The table below collects the calculated formation energy and volume per atom of 12 crystals of space group P3m1 that contain nitrogen, obtained with MACE-MPA-0 in MACE. The mean atomic mass is given by the chemical formula alone and was not calculated.

| crystal | formation energy (eV/atom) | volume per atom (Å³) | mean atomic mass (u) |
|---|---|---|---|
| Ga3SbN2 | -0.1947 | 17.1 | 59.82 |
| Ta2V3CN4 | -0.7782 | 9.8 | 58.28 |
| TiTaNb4N6 | -1.1509 | 10.7 | 57.04 |
| Ga3AsN2 | -0.2123 | 15.0 | 52.02 |
| Ga3InN4 | -0.3423 | 12.7 | 47.50 |
| Ga5InN6 | -0.4031 | 12.3 | 45.62 |
| Ga3PN2 | -0.2671 | 14.3 | 44.69 |
| Ti3Mo3CN5 | -0.9311 | 10.0 | 42.79 |
| CdSiN2 | -0.1952 | 12.6 | 42.13 |
| Al2Ga4PN5 | -0.6005 | 12.7 | 36.16 |
| Al4GaBN6 | -1.0683 | 10.1 | 22.71 |
| AlBPN | -0.7114 | 11.7 | 20.69 |

Between Ta2V3CN4 and Ga3SbN2 lies the full spread in volume per atom, from 9.8 Å³ to 17.1 Å³. A higher formation energy is, for the most part, accompanied by a larger volume per atom. Against this tendency, Ta2V3CN4 has a higher formation energy than TiTaNb4N6 (-0.7782 eV/atom against -1.1509 eV/atom) but a smaller volume per atom (9.8 Å³ against 10.7 Å³). CdSiN2 and Ga3PN2 likewise run against the tendency, since CdSiN2 combines a higher formation energy (-0.1952 eV/atom versus -0.2671 eV/atom for Ga3PN2) with a volume per atom of 12.6 Å³, which is smaller than the 14.3 Å³ found for Ga3PN2. Going down the group in the series Ga3PN2 14.3 Å³, Ga3AsN2 15.0 Å³, Ga3SbN2 17.1 Å³, the volume per atom increases throughout. Although Ga3SbN2 and CdSiN2 are almost alike in formation energy, at -0.1947 eV/atom and -0.1952 eV/atom, their volumes per atom of 17.1 Å³ and 12.6 Å³ are clearly apart.